### Point defects in crystals that contain nitrogen and their calculated density of states near the Fermi level and defect formation energy

We calculated the density of states near the Fermi level and defect formation energy of 7 point defects in crystals that contain nitrogen with r2SCAN as implemented in GPAW, and the table that follows reports the values obtained.

```
crystal,crystal structure,defect,DOS within 0.4 eV of the Fermi level (states/eV per atom),defect formation energy (eV)
Ti3CN2,P-3m1,"Ti vacancy (next to 3 C and 3 N), cell of 23 atoms",0.230,5.326
TaN,NiAs type,"O interstitial, cell of 37 atoms",0.279,1.038
TaWMo2N4,P2/m,"Ta vacancy, cell of 31 atoms",0.418,1.553
Ti2NbCN2,P3m1,"Ti vacancy (next to 6 N), cell of 23 atoms",0.327,3.501
HfTa2Nb3N6,Amm2,"C interstitial, cell of 25 atoms",0.221,4.602
TiTaNb2N4,P3m1,"Ta vacancy, cell of 31 atoms",0.347,3.528
W2MoN3,P-6m2,"N vacancy (next to 6 W), cell of 23 atoms",0.485,0.420
```

The density of states near the Fermi level and the defect formation energy broadly move in opposite directions, so that crystals whose density of states near the Fermi level is higher usually have a lower defect formation energy. An exception to the trend appears when the Ta vacancy in TiTaNb2N4 is compared with the O interstitial in TaN. The density of states near the Fermi level of the Ta vacancy in TiTaNb2N4, 0.347 states/eV per atom, is higher than that of the O interstitial in TaN, 0.279 states/eV per atom, and still its defect formation energy is higher, 3.528 eV against 1.038 eV. The defect formation energy of the Ti vacancy in Ti3CN2, 5.326 eV, is the highest in the set, whereas that of the N vacancy in W2MoN3, 0.420 eV, is the lowest.

Each defect is taken as neutral, and its energy is counted for atoms exchanged with the pure elements.